For 7 crystals of space group Pm, we calculated the density and volume per atom with r2SCAN, using VASP. The results are collected in the table below.

| crystal | density (g/cm³) | volume per atom (Å³) |
|---|---|---|
| MgSiGeSnN4 | 4.90 | 12.7 |
| SiGe4Sn2Pb | 5.77 | 27.5 |
| Ti3WSi4 | 6.31 | 14.5 |
| Ta3VO10 | 6.67 | 13.4 |
| Ga5Tl3C6 | 7.84 | 15.6 |
| CoNi2PtB4 | 10.00 | 8.6 |
| Nb4W3Mo | 12.63 | 16.7 |

For these crystals, knowing the volume per atom tells you little about the density. To get the density, divide the mean atomic mass in u by the volume per atom in Å³, then multiply by 1.6605 to convert to g/cm³.